Films with (010) faces that contain tantalum: density of states near the Fermi level and work function

For 13 films with (010) faces that contain tantalum we calculated the density of states near the Fermi level and work function with LDA, running SIESTA, and the results are summarised below. The geometries used here come from an earlier relaxation with PBE.

```
crystal	crystal structure	film	DOS within 0.2 eV of the Fermi level (states/eV per atom)	work function (eV)
TaMo(010)	Cmmm	7.0 Å	1.03	4.57
Ta2NbCN2(010)	Amm2	18.5 Å	0.39	4.48
TaWMo(010)	Fmm2	4.6 Å	1.15	4.47
Ti2Ta3W5(010)	–	12 Å, Ti at the surface	1.16	4.26
Ta3W5Mo2(010)	–	12 Å, Mo at the surface	0.68	4.48
ZrTa2C3(010)	Immm	9.1 Å	0.21	3.53
Ta2AsP(010)	Imm2	6.8 Å	0.51	4.83
TiTa3(010)	Cmmm	7.0 Å	1.65	4.43
TiTaSi4(010)	P2_1/m	7.2 Å	0.43	4.40
TaW(010)	–	12 Å, Ta at the surface	0.81	4.58
TaWMo2(010)	Cmm2	4.6 Å	0.99	4.46
TaWO4(010)	Cmmm	14.2 Å	0.51	5.30
TaNb3O8(010)	Cmmm	7.0 Å	0.55	4.36
```

The values give no clear sign that density of states near the Fermi level and work function are connected in this set. The density of states near the Fermi level ranges from 0.21 states/eV per atom for ZrTa2C3(010) to 1.65 states/eV per atom for TiTa3(010). Of the crystals listed, 3 contain titanium. Their mean density of states near the Fermi level is 1.08 states/eV per atom, compared with 0.68 states/eV per atom for the rest.